# Computed change in volume per atom and distance to the site's neighbours: point defects in crystals that contain tin

The table lists change in volume per atom and distance to the site's neighbours for 13 point defects in crystals that contain tin, calculated with PET-OMAD-S in UPET.

```
crystal,crystal structure,defect,change in volume (%),mean distance to neighbours (Å)
GeSn,zinc blende,"B-doped, cell of 32 atoms",-4.780,2.127
Si7Sn,P-43m,"B-doped, cell of 32 atoms",-2.865,2.066
IrSn2,fluorite,12.5% Ge,-2.381,2.648
HgSn2Pb3Se6,P-1,"Sb-doped, cell of 36 atoms",-0.189,2.916
Si3Sn,R-3m,"In-doped, cell of 32 atoms",-0.057,2.522
Ge6SnC,P3m1,"In-doped, cell of 32 atoms",-0.030,2.352
Zn2Sn2AsP3,C2,"8.33% S, −1% biaxial strain in the (010) plane",0.260,2.503
Si3Ge2Sn2C3,P3m1,"B-doped, cell of 30 atoms",0.686,1.934
Si2GeSn,P-4m2,"25% Pb, +2.4% biaxial strain in the (001) plane",0.754,2.616
Si11Sn,Cm,9.09% Ga,1.163,2.410
BaSn2PbO6,Amm2,8.33% F,3.459,2.274
Ge7SnC4,Cm,12.5% Ga,5.443,2.338
Si4GeSn3,P2,12.5% Bi,5.705,2.750
```

Here the distance to the site's neighbours and the change in volume per atom are not clearly related. Of all entries, Si4GeSn3 with 12.5% Bi has the largest change in volume per atom, at 5.705 %, and B-doped GeSn the smallest, at -4.780 %. In-doped Ge6SnC and Ge7SnC4 with 12.5% Ga have nearly the same distance to the site's neighbours (2.352 Å, 2.338 Å) but clearly different changes in volume per atom (-0.030 %, 5.443 %).